The density and volume per atom of crystals that contain tantalum

Calculations with Quantum ESPRESSO at the PBE level furnish the density and volume per atom of the 10 crystals that contain tantalum collected in the following table. It should be borne in mind that the mean atomic mass follows from the formula rather than from the calculations.

| crystal | structure | density (g/cm³) | mean atomic mass (u) | volume per atom (Å³) |
|---|---|---|---|---|
| Ta3NbS10 | P4mm | 3.30 | 68 | 34.416 |
| Ta4BrN | P4mm | 13.25 | 136 | 17.079 |
| TaMo2 | CdI2 type | 12.53 | 124 | 16.476 |
| TaAlCoNi | P4mm | 10.37 | 81 | 13.028 |
| Ta2O5 | Pmm2 | 8.23 | 63 | 12.742 |
| SrLi2TaNbO7 | I4mm | 5.56 | 41 | 12.126 |
| TaNbN2 | Pmm2 | 11.47 | 75 | 10.928 |
| TiTaNbC3 | P-3m1 | 9.08 | 60 | 10.900 |
| TaNbN2 | P4/mmm | 11.64 | 75 | 10.769 |
| TaNb2AlCN3 | Pmm2 | 8.87 | 56 | 10.476 |

Of the crystals in the table, Ta4BrN has the highest density, at 13.25 g/cm³, and Ta3NbS10 the lowest, at 3.30 g/cm³. On the whole, crystals with a higher mean atomic mass also have a higher density, though the tendency is not without exceptions.

Compare Ta3NbS10 with TaNb2AlCN3. With 68 u against 56 u, Ta3NbS10 has a higher mean atomic mass, yet its density of 3.30 g/cm³ is lower than the 8.87 g/cm³ of TaNb2AlCN3. Ta3NbS10 has the heavier atoms, yet it is the less dense of the two. The explanation lies in the room they occupy: the volume per atom is 34.416 Å³ for Ta3NbS10, against 10.476 Å³ for TaNb2AlCN3. A mean density of 11.31 g/cm³ is found for the 4 crystals that contain nitrogen, and one of 8.18 g/cm³ for the remaining crystals.